I ran 10 films with (010) faces that contain silicon through Quantum ESPRESSO at the PBE level. The table gives their work function and surface energy.

```json
[
  {"crystal": "Sr2Si(010)", "crystal structure": "Pnma", "film": "7.7 Å", "work function (eV)": 2.73, "surface energy (J/m²)": 0.62},
  {"crystal": "Ba3Al2Si2(010)", "crystal structure": "Immm", "film": "10.2 Å", "work function (eV)": 2.74, "surface energy (J/m²)": 0.68},
  {"crystal": "Si2C(010)", "crystal structure": "C2/m", "film": "8.1 Å", "work function (eV)": 4.50, "surface energy (J/m²)": 1.37},
  {"crystal": "ZrTiSi4(010)", "crystal structure": "Amm2", "film": "3.6 Å", "work function (eV)": 4.52, "surface energy (J/m²)": 1.93},
  {"crystal": "RhSi(010)", "crystal structure": "P2_1/c", "film": "6.9 Å", "work function (eV)": 4.62, "surface energy (J/m²)": 1.69},
  {"crystal": "ZrHfCo4Si4(010)", "crystal structure": "C2/m", "film": "3.7 Å", "work function (eV)": 4.66, "surface energy (J/m²)": 2.33},
  {"crystal": "Pd5PtSi3(010)", "crystal structure": "Amm2", "film": "5.6 Å", "work function (eV)": 4.66, "surface energy (J/m²)": 1.43},
  {"crystal": "VCoSi(010)", "crystal structure": "Pnma", "film": "7.1 Å", "work function (eV)": 4.71, "surface energy (J/m²)": 3.00},
  {"crystal": "PtIrSi2(010)", "crystal structure": "P2_1/m", "film": "8.9 Å", "work function (eV)": 4.84, "surface energy (J/m²)": 1.88},
  {"crystal": "NiPtSi2(010)", "crystal structure": "Pmn2_1", "film": "16.2 Å", "work function (eV)": 4.89, "surface energy (J/m²)": 1.75}
]
```

Sr2Si(010) has the lowest surface energy here, 0.62 J/m². At the other end is VCoSi(010), with 3.00 J/m². There is a rough trend. A higher surface energy mostly comes with a larger work function. ZrHfCo4Si4(010) and NiPtSi2(010) go against this. ZrHfCo4Si4(010) has the higher surface energy of the two (2.33 J/m² against 1.75 J/m²), but its work function is smaller: 4.66 eV against 4.89 eV.